## Crystals of space group P-4m2 that contain oxygen, lattice parameter a and band gap

Calculated with WC in Quantum ESPRESSO, the lattice parameter a and band gap of 7 crystals of space group P-4m2 that contain oxygen are listed here. The mean atomic mass is not a calculated result but follows from the formula.

| crystal | a (Å) | band gap (eV) | mean atomic mass (u) |
|---|---|---|---|
| MgZnO2 | 3.2512 | 1.9 | 30 |
| NbAlO4 | 3.3793 | 2.2 | 31 |
| ScNbO4 | 3.4813 | 1.8 | 34 |
| ZrTiO4 | 3.4849 | 2.4 | 34 |
| LaNbO4 | 3.6138 | 1.4 | 49 |
| LuNbO4 | 3.5219 | 1.8 | 55 |
| ZrHfO4 | 3.5798 | 4.2 | 56 |

Crystals with a higher mean atomic mass mostly have a larger lattice parameter a as well. An exception is LuNbO4. Its mean atomic mass, 55 u, is higher than that of LaNbO4, 49 u, but its lattice parameter a, 3.5219 Å, is smaller than the 3.6138 Å of LaNbO4. At the ends of the lattice parameter a range stand MgZnO2, with 3.2512 Å, and LaNbO4, with 3.6138 Å.